## Maximum shift of a host atom and outward shift of the neighbours across point defects in crystals that contain bismuth

What follows is a table of 15 point defects in crystals that contain bismuth. The maximum shift of a host atom and outward shift of the neighbours in it were calculated at the PBEsol level with the unnamed plane-wave code.

\begin{tabular}{lrrrr}
\hline
crystal & crystal structure & defect & max. shift of a host atom (Å) & mean outward shift of neighbours (Å) \\
\hline
BaSrBiCl & P4/mmm & Bi vacancy, cell of 31 atoms & 0.048 & -0.01 \\
BaAgBi & P6\_3/mmc & Ba vacancy, cell of 23 atoms & 0.066 & -0.04 \\
Ge2BiSbTe5 & Cm & Sb-on-Bi antisite, cell of 36 atoms & 0.069 & -0.05 \\
YPdBi & half-Heusler & Bi vacancy, cell of 23 atoms & 0.079 & 0.08 \\
ScBiSb2Te6 & – & Bi-on-Te antisite (site 5 of 6), sheet, cell of 20 atoms & 0.105 & -0.07 \\
LaPtBi & half-Heusler & Pt vacancy, cell of 23 atoms & 0.122 & -0.04 \\
Bi5SbTe8Se & – & Se-on-Te antisite (site 3 of 8), sheet, cell of 30 atoms & 0.137 & -0.10 \\
Li2Mg2BiAs & Pmm2 & Mg vacancy (11-fold site), cell of 35 atoms & 0.161 & -0.02 \\
Al2In2BiP3 & Pm & Al-on-In antisite (next to 1 Bi and 3 P), cell of 32 atoms & 0.165 & -0.14 \\
Ag4Bi4Se7S & R3m & Ag vacancy (next to 1 S and 5 Se), cell of 31 atoms & 0.173 & 0.07 \\
Ag3BiTe4 & C2/m & Ag-on-Te antisite (next to 5 Ag and 1 Bi), cell of 24 atoms & 0.214 & -0.09 \\
SrAgBiSe3 & P2\_1/m & Bi vacancy, cell of 23 atoms & 0.300 & -0.04 \\
IrBiO4 & C2/c & Ir-on-Bi antisite, cell of 36 atoms & 0.317 & -0.05 \\
AlGaBi2 & P3m1 & Al vacancy, cell of 35 atoms & 0.451 & -0.40 \\
LiBiO3 & R-3 & Bi vacancy, cell of 39 atoms & 0.519 & 0.31 \\
\hline
\end{tabular}

Outward shift of the neighbours and maximum shift of a host atom don't seem to be connected in any obvious way here. If you sort by maximum shift of a host atom, the Bi vacancy in LiBiO3 comes out on top with 0.519 Å and the Bi vacancy in BaSrBiCl at the bottom with 0.048 Å.